Below are 9 crystals of space group Pmm2. For each, density of states near the Fermi level and density were calculated with LDA, using GPAW 26.7.0.

```
crystal    DOS within 0.2 eV of the Fermi level (states/eV per atom)  density (g/cm³)
TaNbCo5Ru                                                        1.0             11.8
Zr3Hf4Sn                                                         0.9             10.9
ZnNiPd2                                                          0.9             10.9
ZrTaGe2                                                          0.5             10.1
Cu3Ag3Sn2                                                        0.3             10.0
ZrTa3Si4                                                         0.4              9.8
HfTiW2Si4                                                        0.4              9.8
TiNbW2Si4                                                        0.4              8.8
Ge3SnPb4                                                         0.2              7.6
```

Crystals with a higher density mostly have a higher density of states near the Fermi level as well. Compare Cu3Ag3Sn2 and TiNbW2Si4. For Cu3Ag3Sn2, the density is 10.0 g/cm³, for TiNbW2Si4 it is 8.8 g/cm³. So the density of Cu3Ag3Sn2 is higher. But the density of states near the Fermi level of Cu3Ag3Sn2, 0.3 states/eV per atom, is lower than that of TiNbW2Si4, 0.4 states/eV per atom. TaNbCo5Ru has the highest density of states near the Fermi level in the table, 1.0 states/eV per atom. The lowest density of states near the Fermi level belongs to Ge3SnPb4, with 0.2 states/eV per atom. Volumes from LDA are usually slightly too small. So the densities are slightly too high.